# Computed values of mean nearest-neighbour distance, formation energy and density of states near the Fermi level for crystals of space group Cmmm

For this report, the mean nearest-neighbour distance, formation energy and density of states near the Fermi level of 10 crystals of space group Cmmm were calculated with LDA using SIESTA, and the results are collected in the following table.

| crystal | mean nearest-neighbour distance (Å) | formation energy (eV/atom) | DOS within 0.2 eV of the Fermi level (states/eV per atom) |
|---|---|---|---|
| AgMo | 2.6237 | 0.442 | 0.67 |
| AuPd3 | 2.7505 | -0.015 | 1.44 |
| TiSnSe4 | 2.5350 | -0.559 | 0.36 |
| GeSnSe2O2 | 2.1686 | -0.765 | 0.42 |
| Ta4CN3 | 2.1601 | -1.341 | 0.33 |
| V4CN3 | 2.0124 | -1.375 | 0.72 |
| Nb4CN3 | 2.1703 | -1.391 | 0.41 |
| IrRuO4 | 1.9285 | -1.403 | 0.45 |
| SbPO4 | 1.7960 | -1.699 | 0.07 |
| TaWO4 | 1.9735 | -2.757 | 0.42 |

Crystals with a higher formation energy tend to have a larger mean nearest-neighbour distance as well, although this is a general tendency and not a strict rule. Not all crystals fit this pattern, as the case of Ta4CN3 and Nb4CN3 shows: the formation energy of Ta4CN3 is higher (-1.341 eV/atom against -1.391 eV/atom), while its mean nearest-neighbour distance is smaller (2.1601 Å against 2.1703 Å). Moving down the group in V4CN3 -1.375 eV/atom, Nb4CN3 -1.391 eV/atom, Ta4CN3 -1.341 eV/atom, where only one element is varied, the formation energy does not follow a consistent direction. A mean formation energy of -1.656 eV/atom is found for the 4 crystals that contain oxygen, against -0.707 eV/atom for all the others. The two ends of the range of formation energy are AgMo, with the highest formation energy of 0.442 eV/atom, and TaWO4, with the lowest formation energy of -2.757 eV/atom.